## Progress table: degree of spin polarisation near the Fermi level, formation energy and net spin moment per atom of crystals that contain rhodium

In this round I calculated degree of spin polarisation near the Fermi level, formation energy and net spin moment per atom for 8 crystals that contain rhodium using Quantum ESPRESSO with PBE, and I list the values here.

```
crystal,degree of spin polarisation (%),formation energy (eV/atom),net moment per atom (μB)
Fe5CuRh4 (P4/m),77.4,0.0003,1.962
Fe5CoRh4 (P4/m),76.6,-0.0590,2.141
Co2PtRh (R-3m),58.5,0.0167,1.179
Ga2Fe3Co3Rh2 (P4mm),34.8,-0.2328,1.432
Al5Co3Rh2 (P-6m2),27.9,0.0053,0.573
Co2RhIr (R-3m),20.9,0.0614,1.036
MnRh2Sn (Heusler),14.9,-0.4256,1.194
Ni2Rh3 (C2/m),9.7,0.0370,0.273
```

Fe5CuRh4 comes out with the highest degree of spin polarisation near the Fermi level in the table, 77.4 %, while the lowest degree of spin polarisation near the Fermi level, 9.7 %, belongs to Ni2Rh3. Broadly, a crystal with a higher degree of spin polarisation near the Fermi level also has a larger net spin moment per atom in these results. The trend fails for Al5Co3Rh2 and MnRh2Sn. Al5Co3Rh2 leads in degree of spin polarisation near the Fermi level, 27.9 % to 14.9 %, and yet its net spin moment per atom of 0.573 μB is smaller than the 1.194 μB of MnRh2Sn. The mean degree of spin polarisation near the Fermi level differs between the two groups, at 62.9 % for the 3 crystals that contain iron and 26.4 % for all others.